The table covers 17 point defects in crystals that contain silicon. Their density of states near the Fermi level and defect formation energy were not measured but calculated, using PBEsol as implemented in Quantum ESPRESSO.

\begin{tabular}{lrrrr}
\hline
crystal & crystal structure & defect & DOS within 0.4 eV of the Fermi level (states/eV per atom) & defect formation energy (eV) \\
\hline
CdSiAs2 & R3m & Si vacancy, cell of 27 atoms & 0.269 & -0.319 \\
Zr2Ti2Si3Ge & Pm & Si-on-Ge antisite, cell of 32 atoms & 0.406 & -0.284 \\
CoAgSi4 & R-3m & Co-on-Si antisite (10-fold site), cell of 24 atoms & 0.427 & -0.146 \\
PdPtSi & Amm2 & Pd-on-Pt antisite (4-fold site), cell of 36 atoms & 0.204 & -0.021 \\
Ti4Si7Ge & C2 & Ge-on-Si antisite (site 4 of 5), cell of 24 atoms & 0.367 & 0.344 \\
TaWMo2Si8 & Pmmm & O interstitial, cell of 25 atoms & 0.203 & 0.406 \\
Y3Si2F & P-4m2 & Si vacancy, cell of 23 atoms & 0.738 & 0.879 \\
TiSi & Cmmm & Si vacancy, cell of 31 atoms & 0.672 & 1.038 \\
SiGe2Sn & R3m & Ge vacancy (next to 1 Si and 3 Sn), cell of 27 atoms & 0.218 & 1.202 \\
Si9GeC2 & Pm & Cu interstitial, cell of 25 atoms & 0.150 & 1.504 \\
Si3Ge2C & P3m1 & Si vacancy (next to 1 C), cell of 23 atoms & 0.235 & 1.649 \\
MnNi2Si & Heusler & Mn-on-Si antisite, cell of 32 atoms & 0.720 & 1.901 \\
WSiGe & I4mm & W vacancy, cell of 26 atoms & 0.200 & 2.395 \\
Ti3Co3SiGe2 & P-6 & Ge vacancy (next to 3 Co and 6 Ti), cell of 26 atoms & 0.701 & 3.216 \\
Ti2Si3Ge & C222 & Ti vacancy (site 3 of 3), cell of 23 atoms & 0.453 & 4.004 \\
WMoSi2C4 & P3m1 & Si vacancy (site 2 of 2), cell of 31 atoms & 0.425 & 6.537 \\
WSi4C5 & R3m & Si vacancy (site 2 of 4), cell of 39 atoms & 0.246 & 6.810 \\
\hline
\end{tabular}

Knowing the defect formation energy of a crystal here gave no clear indication of its density of states near the Fermi level. Defect energies were computed for neutral defects, with atoms exchanged with the pure elements.